# Computed density of states near the Fermi level and work function of selected films that contain nickel

Listed below are 13 films that contain nickel together with their density of states near the Fermi level and work function. All values were obtained from PBEsol calculations performed in CP2K 2026.2. Structural relaxation was carried out separately, with PBE, before the properties were computed.

\begin{tabular}{lrrrr}
\hline
crystal & crystal structure & film & DOS within 0.2 eV of the Fermi level (states/eV per atom) & work function (eV) \\
\hline
NiCu3Ir(001) & – & 13 Å, Ir at the surface & 1.0 & 5.6 \\
NiCu3Pt(001) & – & 13 Å, Pt at the surface & 0.9 & 5.5 \\
AlNi(110) & CsCl type & 12.3 Å & 0.5 & 5.0 \\
CoNiSiGe(100) & P2\_1 & 13.7 Å & 0.5 & 4.8 \\
NiSi2(111) & fluorite & 12.6 Å & 0.3 & 4.7 \\
Ni3Si2Ge(001) & – & 8 Å, Ge at the surface & 0.4 & 4.7 \\
TaNi3(001) & Pmmn & 9.1 Å & 0.6 & 4.6 \\
Ti2NiIrGe2(100) & Pmn2\_1 & 7.7 Å & 0.8 & 4.6 \\
Ni2RuSi6(100) & I4/mmm & 3.9 Å & 0.5 & 4.5 \\
Al3Ni2(10-10) & P-3m1 & 10.5 Å & 0.4 & 4.5 \\
Ni2B(100) & I4/mcm & 9.9 Å & 0.7 & 4.2 \\
CoNiSi2(010) & Pmc2\_1 & 11.6 Å & 0.5 & 4.2 \\
ZrHfNiP(010) & P2\_1/m & 7.2 Å & 0.8 & 3.8 \\
\hline
\end{tabular}

NiCu3Ir(001) shows the largest work function in the set, 5.6 eV, while ZrHfNiP(010) shows the smallest, 3.8 eV. These data do not suggest a clear dependence of the density of states near the Fermi level on the work function.